GPAW 26.7.0 calculations with r2SCAN+D3(BJ) gave the density of states near the Fermi level and substitution energy of the 10 chlorine-doped crystals set out in the table.

```
crystal    crystal structure                      defect  DOS within 0.4 eV of the Fermi level (states/eV per atom)  substitution energy (eV)
NbSe2                  P-6m2  Cl-doped, cell of 36 atoms                                                      0.706                    -0.999
TaWSe2S2                P3m1  Cl-doped, cell of 24 atoms                                                      0.365                     0.827
Sn2TeS3                 P3m1  Cl-doped, cell of 24 atoms                                                      0.333                    -0.110
TaReMo2S8               Pmm2  Cl-doped, cell of 24 atoms                                                      0.314                    -0.388
TaSnSe2S2                 Pm  Cl-doped, cell of 24 atoms                                                      0.291                    -1.091
NbW2MoSe8               Pmm2  Cl-doped, cell of 24 atoms                                                      0.287                     0.399
Nb2CS2                  R-3m  Cl-doped, cell of 35 atoms                                                      0.285                    -0.575
TaMoSe2S2              P-6m2  Cl-doped, cell of 24 atoms                                                      0.281                    -0.678
TaMoSe4                P-6m2  Cl-doped, cell of 24 atoms                                                      0.227                    -1.087
Pt3Se4S2                P3m1  Cl-doped, cell of 36 atoms                                                      0.201                     0.419
```

For substitution energy, the extremes are Cl-doped TaWSe2S2 at 0.827 eV and Cl-doped TaSnSe2S2 at -1.091 eV, the former being the highest and the latter the lowest in the set. In this table there is no clear relation between density of states near the Fermi level and substitution energy. Although the density of states near the Fermi level of Cl-doped NbW2MoSe8 (0.287 states/eV per atom) is close to that of Cl-doped Nb2CS2 (0.285 states/eV per atom), the substitution energy is quite different, 0.399 eV for Cl-doped NbW2MoSe8 and -0.575 eV for Cl-doped Nb2CS2.

Defect energies are given for neutral defects, with atoms exchanged with the pure elements.